**Calculated minimum direct gap, density, effective electron mass and effective hole mass of crystals of space group P6_3mc**

The table lists minimum direct gap, density, effective electron mass and effective hole mass for 17 crystals of space group P6_3mc. All values were calculated with PBE in VASP 6.6.1.

| crystal | minimum direct gap (eV) | density (g/cm³) | electron mass (mₑ) | hole mass (mₑ) |
|---|---|---|---|---|
| In2BN3 | 0.30 | 6.15 | 0.06 | 0.143 |
| Ga2InP3 | 0.80 | 4.24 | 0.08 | 0.209 |
| Ga2InN3 | 0.45 | 6.23 | 0.07 | 0.230 |
| ScAuC | 0.33 | 9.18 | 0.26 | 0.285 |
| AlGa2P3 | 1.54 | 3.44 | 0.34 | 0.289 |
| MgZnSe2 | 1.55 | 4.07 | 0.13 | 0.342 |
| ZnSnTe2 | 0.86 | 4.87 | 0.35 | 0.370 |
| VGaC2 | 0.77 | 4.88 | 0.78 | 0.504 |
| Mg2HgS3 | 1.11 | 3.93 | 0.17 | 0.508 |
| MgSe | 2.55 | 3.19 | 0.19 | 0.563 |
| Mg3Te2Se | 1.88 | 3.54 | 0.20 | 0.623 |
| K6HgTe4 | 1.32 | 3.41 | 0.28 | 0.771 |
| Al2GaN3 | 3.04 | 4.17 | 0.25 | 0.799 |
| K6MgTe4 | 1.96 | 2.80 | 0.27 | 0.853 |
| Al2BN3 | 4.41 | 3.23 | 0.50 | 0.873 |
| MgO | 3.46 | 2.74 | 0.34 | 1.066 |
| Mg2Sn3O8 | 1.96 | 5.40 | 0.28 | 3.154 |

A tendency is seen: as the density rises, the minimum direct gap mostly falls. Compare Mg2Sn3O8 (density 5.40 g/cm³, minimum direct gap 1.96 eV) with Mg2HgS3 (density 3.93 g/cm³, minimum direct gap 1.11 eV). Mg2Sn3O8 has the higher density, yet the larger minimum direct gap. The highest density is found for ScAuC (9.18 g/cm³), the lowest for MgO (2.74 g/cm³). Similar density does not imply similar minimum direct gap, as shown by MgSe (3.19 g/cm³, 2.55 eV) and Al2BN3 (3.23 g/cm³, 4.41 eV).